Results for crystals of three elements: phonon-limited hole mobility at 300 K and minimum optical phonon frequency

For 7 crystals of three elements, the phonon-limited hole mobility at 300 K and minimum optical phonon frequency were calculated with r2SCAN, using VASP 6.6.1. The results are given in the table below. Mobilities combine HSE06 bands (VASP) with GGA electron–phonon couplings (Quantum ESPRESSO).

```
crystal                hole mobility at 300 K (cm²/(V s))  min. optical phonon at Γ (cm⁻¹)
Al2InSb3 (I-4m2)                                   544.29                            51.28
Al2InAs3 (I-4m2)                                   285.15                            68.54
Al4AsP3 (Amm2)                                     165.39                            93.25
Ga4AsP3 (P-43m)                                    308.87                           101.56
HfAlAu (half-Heusler)                               40.43                           163.17
HfIrSb (half-Heusler)                              199.06                           163.17
TiIrSb (half-Heusler)                               86.32                           192.63
```

The phonon-limited hole mobility at 300 K is highest for Al2InSb3, at 544.29 cm²/(V s), and lowest for HfAlAu, at 40.43 cm²/(V s). The table shows a tendency for the minimum optical phonon frequency to be lower in crystals whose phonon-limited hole mobility at 300 K is higher. An exception is found in Ga4AsP3 and Al2InAs3: although the phonon-limited hole mobility at 300 K of Ga4AsP3 is higher (308.87 cm²/(V s) against 285.15 cm²/(V s)), its minimum optical phonon frequency is higher than that of Al2InAs3 (101.56 cm⁻¹ against 68.54 cm⁻¹).